### Computed values of mean nearest-neighbour distance, work function and density of states near the Fermi level for films with (001) faces

The following table contains the mean nearest-neighbour distance, work function and density of states near the Fermi level of 15 films with (001) faces. All values are calculated, using r2SCAN in VASP.

| crystal | crystal structure | film | mean nearest-neighbour distance (Å) | work function (eV) | DOS within 0.2 eV of the Fermi level (states/eV per atom) |
|---|---|---|---|---|---|
| PaC2(001) | I4/mmm | 12.2 Å | 1.679 | 4.5 | 0.901 |
| TiRuO4(001) | P2_1/c | 7.3 Å | 1.880 | 5.6 | 0.417 |
| Ti2NbWO8(001) | Immm | 6.8 Å | 1.911 | 4.5 | 0.931 |
| CoNiB2(001) | P2_1/m | 16.0 Å | 1.923 | 4.6 | 0.453 |
| MoB(001) | Cmcm | 7.7 Å | 2.038 | 4.2 | 0.628 |
| ZrTi4N5(001) | Immm | 22.8 Å | 2.094 | 2.9 | 0.439 |
| RuAs(001) | Pnma | 6.3 Å | 2.437 | 5.1 | 0.701 |
| TiSi(001) | Pnma | 9.9 Å | 2.456 | 4.1 | 0.773 |
| TiNbSi4(001) | C2/m | 14.3 Å | 2.478 | 4.4 | 0.444 |
| TiCu(001) | P4/nmm | 17.5 Å | 2.576 | 4.2 | 0.878 |
| AuSn4(001) | Ccce | 9.8 Å | 2.787 | 4.4 | 0.395 |
| YSe(001) | rock salt | 11.4 Å | 2.878 | 2.8 | 0.457 |
| CaAg(001) | Cmcm | 13.7 Å | 2.977 | 3.0 | 0.616 |
| In(001) | I4/mmm | 15.7 Å | 3.282 | 4.0 | 0.451 |
| La(001) | fcc | 5.1 Å | 3.630 | 2.6 | 2.380 |

There is a general tendency for the mean nearest-neighbour distance to be smaller in crystals whose work function is larger. Comparing AuSn4(001) with ZrTi4N5(001) gives a counterexample. The work function is larger for AuSn4(001) (4.4 eV against 2.9 eV), while the mean nearest-neighbour distance is larger (2.787 Å against 2.094 Å). The work function ranges from 2.6 eV for La(001) to 5.6 eV for TiRuO4(001).